**Results for films that contain oxygen, minimum direct gap, ionisation energy and electron affinity**

Below are the minimum direct gap, ionisation energy and electron affinity for 11 films that contain oxygen, calculated with PBE as implemented in CP2K. Before these calculations, all structures had been relaxed with LDA.

| crystal | crystal structure | film | minimum direct gap (eV) | ionisation energy (eV) | electron affinity (eV) |
|---|---|---|---|---|---|
| TiO2(110) | P4_2/mnm | 16.1 Å | 1.7 | 7.27 | 5.54 |
| MgGeO3(11-20) | R-3 | 7.4 Å | 2.8 | 6.96 | 4.19 |
| CaHfO2F2(11-20) | R3m | 5.5 Å | 4.6 | 6.93 | 2.40 |
| LiNbO3(11-20) | R3c | 5.1 Å | 3.6 | 6.76 | 3.18 |
| HfO2(100) | P4_2/nmc | 3.5 Å | 4.1 | 6.25 | 2.19 |
| MgSnO3(0001) | R-3 | 13.9 Å | 3.3 | 5.95 | 2.78 |
| Al2CO(11-20) | P-6m2 | 8.6 Å | 2.9 | 5.20 | 2.51 |
| ZrO2(110) | I4_1/amd | 4.2 Å | 2.8 | 5.16 | 2.33 |
| LaLuO3(100) | Pnma | 8.8 Å | 3.0 | 5.11 | 2.12 |
| Na4Br2O(001) | I4/mmm | 14.5 Å | 2.2 | 4.21 | 2.02 |
| RbScO2(11-20) | R-3m | 9.6 Å | 2.4 | 3.40 | 0.98 |

There is no obvious connection between the minimum direct gap and the ionisation energy across these crystals. The minimum direct gap spans from 1.7 eV for TiO2(110) up to 4.6 eV for CaHfO2F2(11-20).